The table below gathers 13 crystals that contain strontium and gives their mean nearest-neighbour distance and minimum direct gap, all calculated with r2SCAN+D3(BJ)-ATM in the unnamed plane-wave code.

| crystal | structure | mean nearest-neighbour distance (Å) | minimum direct gap (eV) |
|---|---|---|---|
| KSrCO3F | P-6m2 | 1.8235 | 4.8 |
| SrCl2 | fluorite | 3.0148 | 6.0 |
| SrCu2S2 | I4/mmm | 2.5285 | 1.4 |
| SrCa4O5 | C2/m | 2.3716 | 4.3 |
| Sr2HfGeO6 | Fm-3m | 2.0855 | 5.4 |
| SrCaTi2O6 | Amm2 | 2.0171 | 2.8 |
| Sr2HfSnO6 | Fm-3m | 2.2037 | 4.9 |
| SrMgO2 | P4/mmm | 2.3921 | 2.7 |
| Sr2TaAlO6 | Fm-3m | 2.0829 | 4.2 |
| SrCaTi2O6 | I-42m | 2.0606 | 2.6 |
| SrTiO3 | P4mm | 2.0809 | 2.7 |
| Sr2CaTi3O9 | P4/mmm | 2.0938 | 2.7 |
| Sr2HfSiO6 | Fm-3m | 2.0141 | 4.9 |

The mean nearest-neighbour distance and the minimum direct gap show no clear connection in this table.